The table below covers 16 crystals that contain cobalt. Its columns give the minimum optical phonon frequency, formation energy and shear modulus. None of these values was measured. They come from PET-OMat-S calculations in UPET. Unlike the other columns, the mean atomic mass depends only on the formula.

```
crystal      structure  min. optical phonon at Γ (cm⁻¹)  mean atomic mass (u)  formation energy (eV/atom)  shear modulus (GPa)
Al6Co3PtRu2     P4/mmm                               62                    61                       -0.67                   88
Al6Co2NiRu3       Cmmm                              110                    53                       -0.63                   99
TiCo6Si3Ge3       P6mm                              -90                    54                       -0.41                  110
CoNi3SiGe         P3m1                              104                    56                       -0.34                   56
Fe3CoPt8          P2/m                               62                   149                       -0.21                   88
NbCoMo            Ima2                              132                    83                       -0.08                   75
MnFeCoNi9         Amm2                              106                    58                       -0.06                   92
MnCo2Pt           P4mm                               66                    92                       -0.06                   77
CoNiPt2           R-3m                               56                   127                       -0.06                   94
MnFeCoSn         F-43m                              200                    72                       -0.02                   71
CoCuPt            P3m1                               88                   106                        0.01                   80
Co5Ni2Cu          P3m1                               53                    59                        0.02                   85
Mn5Co9            P3m1                               39                    58                        0.03                  116
Fe3CoCuPd         Amm2                              133                    66                        0.04                   63
Co4NiRh           P3m1                               71                    66                        0.06                  103
TaCo2Ag        Heusler                              150                   102                        0.11                   55
```

Mn5Co9 has the highest shear modulus in the table, at 116 GPa. TaCo2Ag has the lowest shear modulus, at 55 GPa. Compare the shear modulus with the minimum optical phonon frequency. On the whole, a higher shear modulus comes with a lower minimum optical phonon frequency. Al6Co2NiRu3 and MnCo2Pt break the pattern. Al6Co2NiRu3 has the higher shear modulus, at 99 GPa against 77 GPa. Its minimum optical phonon frequency, 110 cm⁻¹, is higher than the 66 cm⁻¹ of MnCo2Pt.

Look at the table of phonon frequencies. A negative value there stands for an imaginary frequency. An imaginary frequency means the structure is not stable in this form.